Here we present maximum shift of a host atom and defect formation energy for 10 silicon interstitials, all calculated with PBE in GPAW 26.7.0.

| crystal | crystal structure | defect | max. shift of a host atom (Å) | defect formation energy (eV) |
|---|---|---|---|---|
| CaSi2 | R-3m | Si interstitial, cell of 25 atoms | 1.37 | 2.13 |
| Si2Ge4SnPb | I-4 | Si interstitial, cell of 33 atoms | 0.14 | 2.70 |
| SiS2 | I-42d | Si interstitial, cell of 31 atoms | 1.01 | 3.06 |
| SiGe3 | C2/m | Si interstitial, cell of 33 atoms | 1.52 | 3.12 |
| SiGe4 | R-3m | Si interstitial, cell of 31 atoms | 0.31 | 3.17 |
| SiGe2 | P3m1 | Si interstitial, cell of 37 atoms | 2.26 | 3.50 |
| Si4Ge | Cm | Si interstitial, cell of 31 atoms | 0.19 | 3.65 |
| Si7Ge3 | Cm | Si interstitial, cell of 31 atoms | 0.27 | 3.66 |
| Si2Ge | I-4m2 | Si interstitial, cell of 31 atoms | 0.11 | 3.66 |
| Zr2SiGeO8 | I-4 | Si interstitial, cell of 25 atoms | 1.52 | 4.70 |

No clear trend links the defect formation energy to the maximum shift of a host atom within this table.

The defects carry no charge, and their energies are taken relative to the pure elements as the source and sink of atoms.